### Table: ionisation energy and electron affinity of sheets that contain tellurium

Calculations with revPBE in GPAW gave the ionisation energy and electron affinity listed here. The table holds 11 sheets that contain tellurium. The atomic positions and cells were first relaxed with PBEsol.

```
crystal    ionisation energy (eV)  electron affinity (eV)
ScBiTeSe2                     5.8                   4.910
CrGeTe3                       4.8                   4.488
BePTe3                        4.9                   4.478
BiAsTeSe2                     5.2                   4.464
Sc2SnTe4                      4.9                   4.401
BiSbTeSe2                     5.3                   4.321
SnBi2Te4                      5.0                   4.170
SnSb2Te4                      4.7                   4.082
WGeTe3                        4.2                   4.074
Ga3Te2S                       5.1                   3.380
Ga3Te2Se                      5.0                   3.352
```

There is no clear link between ionisation energy and electron affinity in these data.